This table holds calculated elastic constant C44 and lattice parameter a for 11 crystals of the Cu3Au type. I ran the calculations in CP2K at the LDA level.

```
crystal	C44 (GPa)	a (Å)
CaTl3	21.1	4.71
La3Mg	23.2	5.03
YPb3	25.4	4.73
CaSn3	29.2	4.65
YSn3	33.7	4.60
YIn3	33.8	4.51
YGa3	45.2	4.17
YAl3	70.0	4.18
ZrZn3	82.5	3.96
TiZn3	89.6	3.81
ZnNi3	125.5	3.48
```

Of the crystals listed, ZnNi3 has the highest elastic constant C44 (125.5 GPa) and CaTl3 the lowest elastic constant C44 (21.1 GPa). The lattice parameter a and the elastic constant C44 tend to move in opposite directions, with some exceptions. One deviation concerns La3Mg and CaTl3: with 5.03 Å against 4.71 Å, La3Mg has the larger lattice parameter a, yet its elastic constant C44, 23.2 GPa, is higher than the 21.1 GPa of CaTl3. Separating out the 3 crystals that contain zinc gives a mean elastic constant C44 of 99.2 GPa for them and 35.2 GPa for the rest.